We calculated the band gaps of 12 crystals that contain oxygen with RPBE in GPAW. The results are collected in the table below. The crystal structures were relaxed beforehand with a different method, PBEsol. Only the mean atomic mass does not come from the calculations. It is computed from the formula.

\begin{tabular}{lrrr}
\hline
crystal & structure & mean atomic mass (u) & band gap (eV) \\
\hline
Zr3Hf3O2 & P321 & 105.14 & 0.00 \\
ZrHfTiO6 & P3m1 & 45.95 & 2.00 \\
SnPbO3 & P4mm & 74.78 & 1.41 \\
GeO2 & P6\_222 & 34.88 & 3.38 \\
Hf2N2O & I4/mmm & 80.20 & 1.97 \\
Al3InO6 & Pc & 29.18 & 3.65 \\
Nb2GeO6 & R3 & 39.38 & 2.01 \\
Zr2SiGeO8 & I-4 & 34.26 & 4.20 \\
Mn2WSiO7 & Cm & 39.44 & 0.98 \\
TiAl2BiO6 & R3 & 40.68 & 0.00 \\
MgZnO2 & I4\_1/amd & 30.42 & 2.03 \\
Cu4SeSO2 & P2 & 49.65 & 0.00 \\
\hline
\end{tabular}

The 3 crystals that contain germanium have a mean band gap of 3.20 eV. The mean for the other crystals is 1.34 eV. The table shows a tendency for the band gap to decrease as the mean atomic mass increases. Some crystals do not fit this tendency. The tendency does not hold for Hf2N2O and TiAl2BiO6. For Hf2N2O, the mean atomic mass is 80.20 u and the band gap is 1.97 eV. For TiAl2BiO6, they are 40.68 u and 0.00 eV. So Hf2N2O has the higher mean atomic mass but the larger band gap.

Keep in mind that a calculated crystal is not necessarily one that can be made. Some of the crystals here exist only on paper.